Results for crystals that contain magnesium: volume per atom and band gap

The table lists the volume per atom and band gap of 10 crystals that contain magnesium. All values were calculated with PBEsol in SIESTA. Band gaps calculated with PBEsol are usually smaller than measured ones.

```json
[
  {"crystal": "MgS", "structure": "NiAs type", "volume per atom (Å³)": 17.82, "band gap (eV)": 3.28},
  {"crystal": "MgCo2O3", "structure": "Imm2", "volume per atom (Å³)": 11.36, "band gap (eV)": 0.00},
  {"crystal": "MgWS4", "structure": "P2/c", "volume per atom (Å³)": 20.11, "band gap (eV)": 0.00},
  {"crystal": "Mg2Ni3N", "structure": "R-3m", "volume per atom (Å³)": 11.42, "band gap (eV)": 0.00},
  {"crystal": "MgAl3", "structure": "P6_3/mmc", "volume per atom (Å³)": 17.67, "band gap (eV)": 0.00},
  {"crystal": "Mg3Al", "structure": "P6_3/mmc", "volume per atom (Å³)": 20.74, "band gap (eV)": 0.00},
  {"crystal": "LiMg2", "structure": "P6_3/mmc", "volume per atom (Å³)": 21.25, "band gap (eV)": 0.00},
  {"crystal": "Mg2Sn", "structure": "P6_3/mmc", "volume per atom (Å³)": 22.72, "band gap (eV)": 0.00},
  {"crystal": "Mg3Bi2", "structure": "P-3m1", "volume per atom (Å³)": 28.15, "band gap (eV)": 0.00},
  {"crystal": "Mg3Cu5", "structure": "C222", "volume per atom (Å³)": 13.68, "band gap (eV)": 0.00}
]
```

The data give no clear trend between the volume per atom and the band gap. Of all crystals in the table, Mg3Bi2 has the largest volume per atom, at 28.15 Å³. The smallest volume per atom belongs to MgCo2O3, at 11.36 Å³. The volume per atom is almost equal for MgS (17.82 Å³) and MgAl3 (17.67 Å³). The band gap, however, is 3.28 eV for MgS and 0.00 eV for MgAl3.